# Results for point defects in crystals that contain tantalum: distance to the site's neighbours and density of states near the Fermi level

We calculated the distance to the site's neighbours and density of states near the Fermi level of 10 point defects in crystals that contain tantalum with PBE+D3(BJ), using VASP 6.6.1, and collected the results in this table.

| crystal | crystal structure | defect | mean distance to neighbours (Å) | DOS within 0.4 eV of the Fermi level (states/eV per atom) |
|---|---|---|---|---|
| TaMo3S8 | Pmm2 | P-doped, cell of 24 atoms | 2.4516 | 0.297 |
| TaMoSe4 | P-6m2 | Br-doped, cell of 24 atoms | 2.6750 | 0.251 |
| TaS2 | CdI2 type | 25% Bi | 2.6856 | 0.336 |
| TaNbS4 | P-3m1 | 4.17% Br | 2.7341 | 0.482 |
| TaAsCl | P-6m2 | Te-doped, cell of 24 atoms | 2.7733 | 0.462 |
| Ta2Se | P4/nmm | Nb-doped, cell of 24 atoms | 2.7793 | 0.533 |
| TaWSeS3 | P3m1 | Sb-doped, cell of 24 atoms | 2.7995 | 0.241 |
| TaSe2 | P6_3/mmc | Bi-doped, cell of 24 atoms | 2.8171 | 0.625 |
| TaBiSe4 | P-6m2 | Pb-doped, −1.5% biaxial strain in the (0001) plane, cell of 24 atoms | 2.9134 | 0.671 |
| TaSbSe2S2 | P-6m2 | 12.5% I | 3.1324 | 0.537 |

The highest density of states near the Fermi level in the table belongs to Pb-doped TaBiSe4, at 0.671 states/eV per atom, and the lowest density of states near the Fermi level belongs to Sb-doped TaWSeS3, at 0.241 states/eV per atom. Crystals with a larger distance to the site's neighbours tend to have a higher density of states near the Fermi level as well. Compare Sb-doped TaWSeS3 with TaS2 with 25% Bi. Although the distance to the site's neighbours of Sb-doped TaWSeS3 is larger (2.7995 Å against 2.6856 Å), its density of states near the Fermi level is lower, at 0.241 states/eV per atom against 0.336 states/eV per atom. With a distance to the site's neighbours of 2.7733 Å for Te-doped TaAsCl and 2.7995 Å for Sb-doped TaWSeS3, the two are almost level, yet their values of density of states near the Fermi level differ clearly, at 0.462 states/eV per atom and 0.241 states/eV per atom.